**Crystals that contain nitrogen compared by density, mean nearest-neighbour distance and formation energy**

Calculations with PET-OMat-S in UPET give the density, mean nearest-neighbour distance and formation energy of 14 crystals that contain nitrogen, collected in the table below. Mean atomic mass comes straight from the formula rather than from the calculations.

```
crystal               density (g/cm³)  mean nearest-neighbour distance (Å)  formation energy (eV/atom)  mean atomic mass (u)
Sr2Tl2PN (Pmmm)                 5.951                                2.634                       -0.08                 104.8
Ba4Pd8Sb4PN3 (I4mm)             7.383                                2.534                       -0.29                  98.0
LaN (P6_3/mmc)                  5.915                                2.473                       -1.35                  76.5
MgHf4ZnI2N6 (I4/mmm)            8.931                                2.297                       -1.16                  81.5
HfTaCN (P4/mmm)                13.973                                2.243                       -1.18                  96.4
TaNbN2 (Pbcm)                  11.561                                2.209                       -1.09                  75.5
Hf3MoN2 (Cc)                   12.647                                2.189                       -1.10                 109.9
TiNbN2 (P4/mmm)                 6.732                                2.179                       -1.33                  42.2
TiWCN (P3m1)                   10.380                                2.171                       -0.74                  64.4
LuCuNCl (P3m1)                  6.803                                2.138                       -1.14                  72.0
HfTi3Nb2N6 (P4/mmm)             7.786                                2.136                       -1.49                  49.3
TaV2N3 (I4/mmm)                 9.312                                2.034                       -1.03                  54.1
AlIn4BN6 (P3m1)                 5.931                                1.966                       -0.08                  48.4
ScAl2B2N5 (R3m)                 3.324                                1.725                       -0.94                  19.1
```

Where the mean nearest-neighbour distance is larger, the mean atomic mass is mostly higher too. LaN and Hf3MoN2 go against this tendency. LaN has the larger mean nearest-neighbour distance (2.473 Å against 2.189 Å), yet its mean atomic mass is lower than that of Hf3MoN2: 76.5 u compared with 109.9 u. The comparison of TiNbN2 with TaV2N3 runs against the trend as well. Although TiNbN2 has the larger mean nearest-neighbour distance (2.179 Å versus 2.034 Å), the mean atomic mass of TiNbN2, at 42.2 u, is lower than the 54.1 u found for TaV2N3. Sr2Tl2PN tops the list for mean nearest-neighbour distance with 2.634 Å, while ScAl2B2N5 comes last with 1.725 Å. A word of caution: calculations like these do not show that each crystal can be made, and some have never existed outside of paper.